Minimum direct gaps of crystals that contain aluminium

Table lists 7 crystals that contain aluminium with minimum direct gaps, calculated with mBJ in VASP 6.6.1. Input structures: relaxed with PBEsol. The mean atomic mass needs no calculation and is given from the formula.

| crystal | structure | minimum direct gap (eV) | mean atomic mass (u) |
|---|---|---|---|
| AlBi3O6 | Imm2 | 2.4 | 75.0 |
| Al2InN3 | I-4m2 | 2.7 | 35.1 |
| AlP | zinc blende | 4.2 | 29.0 |
| Ga3AlN4 | P-43m | 3.5 | 36.5 |
| NbAlO4 | P-42_1m | 3.6 | 30.6 |
| AlFe2BiO6 | R3 | 1.9 | 44.4 |
| SrAl2SnO6 | R32 | 2.1 | 35.6 |

In most rows a higher mean atomic mass goes with a smaller minimum direct gap. AlBi3O6 and AlFe2BiO6 go against the trend. Mean atomic mass: 75.0 u and 44.4 u. Minimum direct gap: 2.4 eV and 1.9 eV, so the minimum direct gap of AlBi3O6 is larger. The largest minimum direct gap belongs to AlP (4.2 eV) and the smallest to AlFe2BiO6 (1.9 eV). Crystals that contain oxygen: 4, mean minimum direct gap 2.5 eV. All others: mean 3.5 eV.